Here we compare 14 crystals that contain calcium. For each one the table gives the minimum direct gap and elastic constant C12. The values come from LDA calculations in CP2K 2026.2.

```json
[
  {"crystal": "Ca2Ge (antifluorite)", "minimum direct gap (eV)": 0.5, "C12 (GPa)": 16},
  {"crystal": "CaHgSO (P6_3mc)", "minimum direct gap (eV)": 0.7, "C12 (GPa)": 62},
  {"crystal": "Ca2BiCl (P3m1)", "minimum direct gap (eV)": 0.9, "C12 (GPa)": 22},
  {"crystal": "Ca4Bi2O (I4/mmm)", "minimum direct gap (eV)": 1.0, "C12 (GPa)": 26},
  {"crystal": "Ca4As2O (I4/mmm)", "minimum direct gap (eV)": 1.3, "C12 (GPa)": 23},
  {"crystal": "Ca4P2O (I4/mmm)", "minimum direct gap (eV)": 1.3, "C12 (GPa)": 22},
  {"crystal": "Rb2Ca2SbAs (P4mm)", "minimum direct gap (eV)": 1.5, "C12 (GPa)": 6},
  {"crystal": "Ca3AsCl3 (Pm-3m)", "minimum direct gap (eV)": 1.6, "C12 (GPa)": 13},
  {"crystal": "Ca2AsCl (P3m1)", "minimum direct gap (eV)": 1.6, "C12 (GPa)": 23},
  {"crystal": "Ca2PCl (P3m1)", "minimum direct gap (eV)": 1.9, "C12 (GPa)": 24},
  {"crystal": "CaTe (rock salt)", "minimum direct gap (eV)": 2.5, "C12 (GPa)": 15},
  {"crystal": "CaSe (rock salt)", "minimum direct gap (eV)": 2.8, "C12 (GPa)": 20},
  {"crystal": "Ca3MgO4 (P4/mmm)", "minimum direct gap (eV)": 3.6, "C12 (GPa)": 71},
  {"crystal": "CaH2O2 (P-3m1)", "minimum direct gap (eV)": 4.2, "C12 (GPa)": 42}
]
```

The elastic constant C12 ranges from 6 GPa for Rb2Ca2SbAs to 71 GPa for Ca3MgO4. The minimum direct gap neither rises nor falls in any clear way with the elastic constant C12 here. Group the crystals. Those that contain oxygen (6 of them) average 41 GPa in elastic constant C12. The remaining ones average 17 GPa.